Minimum direct gap and effective electron mass of crystals that contain barium: calculated values

This table holds calculated minimum direct gap and effective electron mass for 11 crystals that contain barium. The calculations used PBEsol+U and were run in SIESTA. I took the structures from an earlier relaxation with r2SCAN. Mean atomic masses are taken from the formulas and are not calculated results.

\begin{tabular}{lrrrr}
\hline
crystal & structure & minimum direct gap (eV) & mean atomic mass (u) & electron mass (mₑ) \\
\hline
BaSn2PbO6 & Amm2 & 1.1 & 68 & 0.290 \\
BaSn2PbO6 & P4/mmm & 1.5 & 68 & 0.201 \\
BaSrTi2O6 & P4/mmm & 2.1 & 42 & 0.599 \\
Ba3HfSn2O9 & Cmmm & 2.2 & 65 & 0.277 \\
Ba3HfTi2O9 & P4/mmm & 2.3 & 55 & 0.693 \\
BaSr2Ti3O9 & P-3m1 & 2.4 & 40 & 0.613 \\
Ba3Ti2SnO9 & P4/mmm & 2.4 & 51 & 0.495 \\
Ba2SrTi3O9 & Amm2 & 2.7 & 43 & 0.731 \\
BaSrZr2O6 & P4/mmm & 3.2 & 50 & 0.476 \\
Ba3Zr2HfO9 & Cmmm & 3.4 & 61 & 0.473 \\
BaSrHf2O6 & P4/mmm & 3.6 & 68 & 0.450 \\
\hline
\end{tabular}

Of the crystals in the table, Ba2SrTi3O9 has the largest effective electron mass, at 0.731 mₑ, and BaSn2PbO6 (P4/mmm) has the smallest effective electron mass, at 0.201 mₑ. Crystals with a higher mean atomic mass mostly have a smaller effective electron mass. The tendency does not hold for Ba3HfTi2O9 and BaSrTi2O6. With 55 u against 42 u, Ba3HfTi2O9 has the higher mean atomic mass, but its effective electron mass, 0.693 mₑ, is larger than that of BaSrTi2O6, 0.599 mₑ. I split the table into the 5 crystals that contain titanium and the others. The mean effective electron mass is 0.626 mₑ in the first group and 0.361 mₑ in the second. Along BaSrTi2O6 0.599 mₑ, BaSrZr2O6 0.476 mₑ, BaSrHf2O6 0.450 mₑ, where one element moves down its group, the effective electron mass falls step by step.